## Computed band gap, elastic constant C44, density and shear modulus for crystals that contain silicon

For 16 crystals that contain silicon, the table reports the band gap, elastic constant C44, density and shear modulus as calculated with r2SCAN+D3(BJ) in VASP.

| crystal | structure | band gap (eV) | C44 (GPa) | density (g/cm³) | shear modulus (GPa) |
|---|---|---|---|---|---|
| Ba2Si | antifluorite | 0.17 | 8 | 4.0 | 12 |
| SiBiTe3 | P-31m | 0.97 | 8 | 6.1 | 12 |
| Sr2Si | antifluorite | 0.51 | 15 | 3.1 | 20 |
| SiS2 | P4_2/nmc | 1.94 | 12 | 2.5 | 23 |
| AlSiPS | P3m1 | 1.24 | 8 | 2.3 | 24 |
| Zr3SiS8 | P-3m1 | 0.00 | 9 | 3.6 | 25 |
| ZrSi3S8 | P-3m1 | 0.53 | 10 | 3.1 | 27 |
| SiSe2 | CdI2 type | 0.73 | 10 | 4.8 | 28 |
| Ca2Si | antifluorite | 0.76 | 24 | 2.0 | 29 |
| MgSiAs2 | I-42d | 1.48 | 48 | 3.7 | 32 |
| SiS2 | CdI2 type | 1.74 | 10 | 2.8 | 34 |
| Mg2Si | antifluorite | 0.42 | 53 | 2.0 | 54 |
| SiO2 | CdI2 type | 7.20 | 9 | 3.6 | 67 |
| Si2SnC | I-42d | 0.28 | 104 | 4.6 | 80 |
| Si2GeC | I-42d | 0.73 | 136 | 4.0 | 109 |
| SiC | zinc blende | 1.72 | 268 | 3.3 | 207 |

The elastic constant C44 drops steadily along Mg2Si 53 GPa, Ca2Si 24 GPa, Sr2Si 15 GPa, Ba2Si 8 GPa, where a single element descends its group. As a rule, the elastic constant C44 is higher where the shear modulus is higher, with some exceptions.

Against the trend, the elastic constant C44 of SiO2 is lower than that of Sr2Si, 9 GPa against 15 GPa, although its shear modulus is higher, 67 GPa against 20 GPa. A mean elastic constant C44 of 169 GPa holds for the 3 crystals that contain carbon, against 17 GPa for the rest.